**Computed mean nearest-neighbour distance and density of crystals that contain tungsten**

This page collects the mean nearest-neighbour distance and density of 17 crystals that contain tungsten, as calculated with CHGNet 0.3.0 in the chgnet package. Unlike the other columns, the mean atomic mass comes straight from the formula rather than from the calculations.

```
crystal,mean atomic mass (u),mean nearest-neighbour distance (Å),density (g/cm³)
Al3WMo2O12 (C2/m),36,1.94,5.678
Ti3WO8 (C2/m),38,1.98,5.682
ZrWSi2O8 (Pm),38,1.89,6.172
CrWO6 (Fm-3m),41,1.83,5.228
TiWO5 (Amm2),45,1.91,5.510
ZrWO5 (I4mm),51,1.90,4.201
NiWO4 (P2/c),51,1.92,7.559
WSnO5 (Pmm2),55,1.91,6.878
Ba2MgWO6 (Fm-3m),58,2.17,6.899
Hf2VWO8 (Cmmm),60,2.02,8.182
Zr4WC5 (R-3m),61,2.30,8.064
Zr3WSi5Ge3 (P2),68,2.67,6.847
W3Mo2Si10 (Fmmm),68,2.63,8.310
Hf3WO8 (P1),71,2.07,9.877
WSn3Pb3O12 (R3),71,2.09,8.217
TaWSi4 (C2/m),80,2.61,9.309
Co3Ni3PtW (P-4m2),91,2.53,12.743
```

The density is highest for Co3Ni3PtW and lowest for ZrWO5, at 12.743 g/cm³ and 4.201 g/cm³ respectively. Crystals with a higher density mostly show a higher mean atomic mass as well, with some exceptions. One exception is Ti3WO8 against ZrWO5: Ti3WO8 has the higher density (5.682 g/cm³ against 4.201 g/cm³), yet its mean atomic mass is lower, at 38 u compared with 51 u. Density is mean atomic mass over volume per atom, so the larger volume per atom of ZrWO5 (20.05 Å³, compared with 11.09 Å³ for Ti3WO8) outweighs its heavier atoms and makes it the less dense crystal. The same happens with NiWO4 and Zr3WSi5Ge3: NiWO4 has the higher density (7.559 g/cm³ vs 6.847 g/cm³), while its mean atomic mass (51 u) is lower than that of Zr3WSi5Ge3 (68 u). Although the atoms of Zr3WSi5Ge3 are heavier, it is the less dense of the two because they take up more room (16.49 Å³ per atom against 11.22 Å³ for NiWO4). The 12 crystals that contain oxygen have a mean density of 6.674 g/cm³, compared with 9.055 g/cm³ for the rest.